SIESTA calculations with WC gave the minimum direct gap and effective hole mass of the 13 crystals that contain oxygen tabulated below. The formula, not the calculation, gives the mean atomic mass.

```
crystal,minimum direct gap (eV),mean atomic mass (u),hole mass (mₑ)
CaSiO3 (cubic perovskite),4.745,23.2,0.9
Zn3GaInO6 (R3m),1.095,43.3,0.9
BaSrTiSnO6 (Pmmm),2.830,48.8,1.1
Lu2ScAlO6 (C2/m),3.804,51.8,1.2
Si3Se2O4 (C2),2.593,34.0,1.3
GaInBi2O6 (P-6m2),1.845,69.8,1.3
ZnCO3 (R-3c),4.747,25.1,1.7
Mg2ZrO4 (spinel),4.690,29.1,1.8
Zn2Al3InO8 (R-3m),2.923,32.5,1.8
Y2ScAlO6 (R3),4.647,34.6,1.8
SrO2 (I4/mmm),2.834,39.9,2.4
KClO3 (R3m),4.507,24.5,2.4
RbClO3 (R3m),4.608,33.8,2.7
```

- A higher mean atomic mass tends to go with a smaller minimum direct gap.
- Against this, Lu2ScAlO6 has a higher mean atomic mass than Si3Se2O4 (51.8 u against 34.0 u) but a larger minimum direct gap (3.804 eV against 2.593 eV).
- Of these crystals, ZnCO3 has the largest minimum direct gap, at 4.747 eV, and Zn3GaInO6 the smallest minimum direct gap, at 1.095 eV.
- Similar mean atomic mass does not imply similar minimum direct gap: Si3Se2O4 and RbClO3 have 34.0 u and 33.8 u but 2.593 eV and 4.608 eV.
- Averaged over the 3 crystals that contain indium, the minimum direct gap is 1.954 eV. Over the others it is 4.000 eV.